We consider here 9 point defects in crystals that contain nitrogen, whose change in volume per atom, substitution energy, density of states near the Fermi level and distance to the site's neighbours were computed with PBE in VASP 6.6.1 and are listed in the table that follows.

```
crystal   crystal structure                      defect  change in volume (%)  substitution energy (eV)  DOS within 0.4 eV of the Fermi level (states/eV per atom)  mean distance to neighbours (Å)
V2CN                 P4/mmm   P-doped, cell of 32 atoms                  3.73                       1.7                                                      0.684                            2.290
MoN                P6_3/mmc  Sb-doped, cell of 32 atoms                  2.84                       4.3                                                      0.428                            2.402
NbMoCN                 P3m1   O-doped, cell of 32 atoms                  0.52                      −1.2                                                      0.410                            2.294
Nb2MoCN2              P-6m2  Ru-doped, cell of 24 atoms                  0.52                       2.8                                                      0.392                            2.293
TaNbN                  P31m   C-doped, cell of 27 atoms                  0.38                       1.0                                                      0.379                            2.167
ScTi3N4               Pm-3m  Mg-doped, cell of 32 atoms                  0.36                       1.4                                                      0.362                            2.193
Hf2CN                  R-3m   O-doped, cell of 28 atoms                  0.18                      −1.5                                                      0.233                            2.367
NbN               NiAs type  Ta-doped, cell of 36 atoms                  0.03                       0.2                                                      0.207                            2.201
Ti5C2N3                C2/m   V-doped, cell of 30 atoms                 −0.75                       1.0                                                      0.348                            2.129
```

The density of states near the Fermi level ranges from 0.207 states/eV per atom for Ta-doped NbN to 0.684 states/eV per atom for P-doped V2CN. A higher density of states near the Fermi level tends to accompany a larger change in volume per atom in this table. Compare V-doped Ti5C2N3 with O-doped Hf2CN: the density of states near the Fermi level is higher for V-doped Ti5C2N3 (0.348 states/eV per atom, against 0.233 states/eV per atom), whereas the change in volume per atom is smaller (−0.75 %, against 0.18 %). The defect energies apply to neutral defects, atoms being exchanged with the pure elements.